**Calculated elastic constant C44, bulk modulus, elastic constant C13 and elastic constant C11 of crystals that contain oxygen**

In UPET 0.3.1, with PET-MAD-S 1.6, the elastic constant C44, bulk modulus, elastic constant C13 and elastic constant C11 were calculated for 15 crystals that contain oxygen, and the table reports the results.

| crystal | structure | C44 (GPa) | bulk modulus (GPa) | C13 (GPa) | C11 (GPa) |
|---|---|---|---|---|---|
| ZrGeO4 | I4_1/a | 77 | 220.41 | 132 | 408 |
| TiCu2WO6 | R-3 | 97 | 213.10 | 155 | 344 |
| MgGeO3 | R-3 | 89 | 181.24 | 80 | 374 |
| NiCu2O3 | P4_2/mmc | 18 | 169.42 | 141 | 243 |
| CuO | wurtzite | 11 | 158.14 | 154 | 162 |
| LuGaO3 | R3 | 40 | 153.41 | 79 | 315 |
| ZnO | wurtzite | 37 | 148.35 | 111 | 207 |
| GaInAg2O4 | P-3m1 | 9 | 133.83 | 79 | 193 |
| MgCdPb2O6 | R3 | 48 | 131.36 | 80 | 240 |
| GaTlAg2O4 | P-3m1 | 7 | 121.65 | 84 | 154 |
| CdO | P4_2/mnm | 12 | 95.57 | 105 | 95 |
| AgBiO2 | R-3m | 6 | 93.34 | 79 | 117 |
| Ba3NiO4 | I4/mmm | 13 | 90.46 | 39 | 197 |
| Li8SnO6 | P6_3cm | 50 | 75.93 | 45 | 131 |
| Bi2TeO2 | I4/mmm | 24 | 72.25 | 41 | 147 |

Where the bulk modulus is higher, the elastic constant C11 is usually higher too. The tendency does not hold for CuO and MgCdPb2O6. Of the two, CuO has the higher bulk modulus (158.14 GPa against 131.36 GPa), while its elastic constant C11 is lower: 162 GPa against 240 GPa. At 220.41 GPa, the bulk modulus of ZrGeO4 is the highest in the set. That of Bi2TeO2, 72.25 GPa, is the lowest. Of the entries, 3 contain copper, and their mean bulk modulus is 180.22 GPa, compared with 126.48 GPa for the remaining crystals.